The following values of longitudinal speed of sound, mean nearest-neighbour distance and elastic constant C12 were calculated for 9 crystals that contain silver with PET-OMAD-S, using UPET 0.3.1.

| crystal | longitudinal speed of sound (km/s) | mean nearest-neighbour distance (Å) | C12 (GPa) |
|---|---|---|---|
| InCuAgPd (P3m1) | 3.94 | 2.691 | 94 |
| InCuAg2 (P-6m2) | 3.78 | 2.736 | 83 |
| CuAg3Ru4 (R-3m) | 5.09 | 2.676 | 216 |
| AgI (zinc blende) | 2.58 | 2.799 | 31 |
| CdAg2GeTe4 (I-42m) | 3.30 | 2.684 | 39 |
| InAg6Pb (P4/mmm) | 3.20 | 2.926 | 82 |
| AgRu3 (P4/mmm) | 5.71 | 2.643 | 138 |
| GaAgSe2 (I-42d) | 3.67 | 2.470 | 53 |
| MgAg2SnS4 (I-42m) | 4.29 | 2.448 | 50 |

Crystals with a higher longitudinal speed of sound tend to have a higher elastic constant C12. The tendency does not hold for MgAg2SnS4 and InCuAg2. The longitudinal speed of sound of MgAg2SnS4 is higher, 4.29 km/s against 3.78 km/s, but its elastic constant C12, 50 GPa, is lower than that of InCuAg2, 83 GPa. The elastic constant C12 ranges from 31 GPa for AgI to 216 GPa for CuAg3Ru4.